Below are 7 point defects in crystals that contain germanium, each with its gap between filled and empty levels, maximum atomic spin moment and distance to the site's neighbours as calculated with PBEsol in VASP 6.6.1.

```json
[
  {"crystal": "Ge3Sn3N8", "crystal structure": "R-3m", "defect": "Al-doped, cell of 28 atoms", "gap between filled and empty levels (eV)": 0.000, "max. spin moment of an atom (μB)": 0.080, "mean distance to neighbours (Å)": 1.9439},
  {"crystal": "CrGeTe3", "crystal structure": "–", "defect": "Ga-doped, sheet, cell of 30 atoms", "gap between filled and empty levels (eV)": 0.213, "max. spin moment of an atom (μB)": 2.997, "mean distance to neighbours (Å)": 2.8276},
  {"crystal": "Si3Ge2SnN8", "crystal structure": "Pm", "defect": "Cr-doped, cell of 28 atoms", "gap between filled and empty levels (eV)": 0.662, "max. spin moment of an atom (μB)": 1.766, "mean distance to neighbours (Å)": 1.8352},
  {"crystal": "Zr2TiGeO8", "crystal structure": "Cm", "defect": "12.5% N", "gap between filled and empty levels (eV)": 0.032, "max. spin moment of an atom (μB)": 0.481, "mean distance to neighbours (Å)": 2.1288},
  {"crystal": "Mg2SiGeN4", "crystal structure": "Pc", "defect": "In-doped, cell of 32 atoms", "gap between filled and empty levels (eV)": 0.000, "max. spin moment of an atom (μB)": 0.124, "mean distance to neighbours (Å)": 2.1011},
  {"crystal": "MgGeN2", "crystal structure": "P3m1", "defect": "C-doped, +1.6% biaxial strain in the (0001) plane, cell of 36 atoms", "gap between filled and empty levels (eV)": 0.000, "max. spin moment of an atom (μB)": 0.357, "mean distance to neighbours (Å)": 1.8291},
  {"crystal": "Si2GeSnO8", "crystal structure": "Pm", "defect": "6.25% N", "gap between filled and empty levels (eV)": 0.564, "max. spin moment of an atom (μB)": 0.535, "mean distance to neighbours (Å)": 1.8501}
]
```

The 3 crystals that contain silicon have a mean gap between filled and empty levels of 0.409 eV, the others a mean of 0.061 eV. A larger maximum atomic spin moment tends to go with a larger gap between filled and empty levels in this table. Counter to this tendency, the gap between filled and empty levels of Ga-doped CrGeTe3 (0.213 eV) is smaller than that of Cr-doped Si3Ge2SnN8 (0.662 eV), even though the maximum atomic spin moment of Ga-doped CrGeTe3 is larger (2.997 μB vs 1.766 μB).